Computed volume per atom and density of selected crystals that contain niobium

For 12 crystals that contain niobium, the volume per atom and density given here were calculated with PET-OMat-S+D3(BJ), using UPET. Unlike the other columns, the mean atomic mass is obtained from the formula alone and not from the calculations.

```
crystal	mean atomic mass (u)	volume per atom (Å³)	density (g/cm³)
NbBr2Cl2 (Cm)	64.72	27.21	3.949
NbSeSBr2 (P-1)	72.75	24.60	4.910
NbBiC2 (R3m)	81.48	18.16	7.450
TaNb3As2P2 (Cm)	83.93	16.40	8.500
NbP (I4_1md)	61.94	15.61	6.590
NbF5 (I4/m)	31.32	14.89	3.493
TaNb2VO10 (P-4)	41.26	14.16	4.837
Sr2NbInO6 (Fm-3m)	47.90	13.94	5.705
KNbO3 (cubic perovskite)	36.00	13.12	4.557
Ta2NbSbO10 (Pmm2)	52.61	12.69	6.884
TaNbAs2O10 (Pm)	41.69	11.69	5.921
Li3NbO4 (Pnma)	22.22	11.46	3.219
```

A tendency can be seen for the density to be higher in those crystals whose mean atomic mass is higher. An exception is NbBr2Cl2 compared with TaNbAs2O10: its mean atomic mass is higher, 64.72 u against 41.69 u, yet its density, 3.949 g/cm³, is lower than the 5.921 g/cm³ of TaNbAs2O10. Although its atoms are heavier, NbBr2Cl2 is the less dense of the two, because they take up more room: a volume per atom of 27.21 Å³ against 11.69 Å³ for TaNbAs2O10.